## Table: minimum direct gaps of crystals that contain boron

For 11 crystals that contain boron, the minimum direct gaps were calculated with PBEsol using Quantum ESPRESSO. The results are tabulated below. The calculations started from structures already relaxed with rev-vdW-DF2. Unlike the other columns, the mean atomic mass followed directly from the formula.

| crystal | structure | mean atomic mass (u) | minimum direct gap (eV) |
|---|---|---|---|
| BN | Fmm2 | 12.41 | 4.450 |
| BN | P-6m2 | 12.41 | 4.360 |
| AlBN2 | Pmmn | 16.45 | 3.641 |
| BN | P6_3/mmc | 12.41 | 3.474 |
| AlBN2 | C2/m | 16.45 | 2.911 |
| AlB3N4 | Pmm2 | 14.43 | 2.760 |
| AlBN2 | Pmma | 16.45 | 2.583 |
| AlB3N4 | P-6m2 | 14.43 | 2.352 |
| AlGa2BN4 | P-6m2 | 29.16 | 1.493 |
| AlB5P2N4 | Cm | 16.58 | 1.199 |
| InB7N8 | Amm2 | 18.91 | 0.744 |

The table showed a tendency for the minimum direct gap to be smaller in crystals whose mean atomic mass was higher. AlBN2 (Pmmn) and AlB3N4 (Pmm2) were one exception. Although AlBN2 (Pmmn) had the higher mean atomic mass (16.45 u, against 14.43 u for AlB3N4 (Pmm2)), its minimum direct gap of 3.641 eV was larger than the 2.760 eV of AlB3N4 (Pmm2).